### Tabulated elastic constant C12 and volume per atom of crystals of space group P-6m2

The table below lists the elastic constant C12 and volume per atom of 13 crystals of space group P-6m2, calculated with PET-MAD-S 1.6 in UPET.

```
crystal    C12 (GPa)  volume per atom (Å³)
Na6CS             35                20.960
Y2AlAs3           42                23.106
K6BiSb            10                44.158
Ti7NbS8           68                15.023
InPd2Sb          108                20.254
HfNb3N4          163                10.879
Zr2WMoN4         289                12.756
Li2NCl            83                12.907
Pt4GePb          242                16.922
NaIn2TlC2         65                20.298
Na2IN             32                25.015
La2SnS2N2         69                20.462
W4MoN5           203                10.120
```

Of all entries, K6BiSb shows the largest volume per atom and W4MoN5 the smallest, with values of 44.158 Å³ and 10.120 Å³. In general, a larger volume per atom goes with a lower elastic constant C12, although the trend is not strict. One counterexample is InPd2Sb, whose volume per atom of 20.254 Å³ is larger than that of Ti7NbS8 (15.023 Å³). Its elastic constant C12 of 108 GPa is nevertheless higher than the 68 GPa found for Ti7NbS8. Another counterexample is given by Zr2WMoN4 and W4MoN5. With 12.756 Å³, the volume per atom of Zr2WMoN4 is larger than the 10.120 Å³ of W4MoN5, whereas the elastic constant C12 of Zr2WMoN4, 289 GPa, is higher than that of W4MoN5, 203 GPa. With a volume per atom of 12.756 Å³ for Zr2WMoN4 and 12.907 Å³ for Li2NCl, the two crystals are almost equal in this respect. Their elastic constant C12, however, is 289 GPa and 83 GPa.

Not all of these crystals are necessarily accessible in practice. The calculations do not address this, and some exist only on paper.